# Surface energy, maximum atomic spin moment and density of states near the Fermi level of films with (001) faces

For 15 films with (001) faces, surface energy, maximum atomic spin moment and density of states near the Fermi level were calculated with PBEsol using GPAW 26.7.0. The results are listed below.

\begin{tabular}{lrrrrr}
\hline
crystal & crystal structure & film & surface energy (J/m²) & max. spin moment of an atom (μB) & DOS within 0.2 eV of the Fermi level (states/eV per atom) \\
\hline
TiCr2S4(001) & C2/m & 5.3 Å & 0.4 & 1.437 & 0.75 \\
GaMo4S8(001) & F-43m & 14.5 Å & 0.5 & 0.077 & 0.52 \\
MgMnGe(001) & P4/nmm & 19.3 Å & 0.9 & 2.006 & 0.56 \\
Ti3O5(001) & Cmcm & 14.9 Å & 1.1 & 0.001 & 0.50 \\
MnCu2Sn(001) & Cmcm & 6.5 Å & 1.2 & 3.613 & 0.55 \\
TiAu2(001) & I4/mmm & 12.7 Å & 1.9 & 0.274 & 1.06 \\
Co2Cu(001) & P2/m & 12.1 Å & 2.0 & 1.741 & 1.07 \\
CoPt(001) & P2/m & 6.5 Å & 2.1 & 1.952 & 1.17 \\
Fe2CoPt(001) & Cmcm & 4.1 Å & 2.1 & 2.973 & 0.81 \\
CoRh(001) & P2/m & 12.6 Å & 2.3 & 1.836 & 1.54 \\
Co3Cu2(001) & C2/m & 11.8 Å & 2.4 & 1.704 & 1.03 \\
Ni(001) & fcc & 10.4 Å & 2.6 & 0.761 & 1.64 \\
CoNi(001) & Fd-3m & 3.5 Å & 2.8 & 1.833 & 1.33 \\
Fe2Si(001) & I4/mmm & 4.4 Å & 3.1 & 1.988 & 1.08 \\
Co2NiCu2(001) & Immm & 6.2 Å & 3.2 & 1.808 & 1.49 \\
\hline
\end{tabular}

MnCu2Sn(001) has the largest maximum atomic spin moment, 3.613 μB, and Ti3O5(001) the smallest, 0.001 μB. In this table, surface energy and maximum atomic spin moment show no clear relation. Of the crystals, 3 contain titanium. Their maximum atomic spin moment averages 0.571 μB, against 1.858 μB for the remainder.